The table lists the band gaps of 8 crystals of space group I4_1md, which we calculate with TPSS in VASP 6.6.1. Before these calculations, we relax the crystal structures with PBEsol. The mean atomic mass does not come from the calculations. It follows from the formula.

```
crystal  band gap (eV)  mean atomic mass (u)
TaN                0.6                    97
GeSnO4             1.3                    43
NbP                0.0                    62
NbAs               0.0                    84
TaAs               0.0                   128
Ga2TeS2            2.2                    66
SnSiO4             2.6                    35
TaP                0.0                   106
```

Crystals with a higher mean atomic mass mostly have a smaller band gap. A case that does not fit is the comparison of TaN (mean atomic mass 97 u, band gap 0.6 eV) with NbP (mean atomic mass 62 u, band gap 0.0 eV), where the higher mean atomic mass is accompanied by a larger band gap. For the 3 crystals that contain tantalum, the mean band gap is 0.2 eV, compared with 1.2 eV for the rest.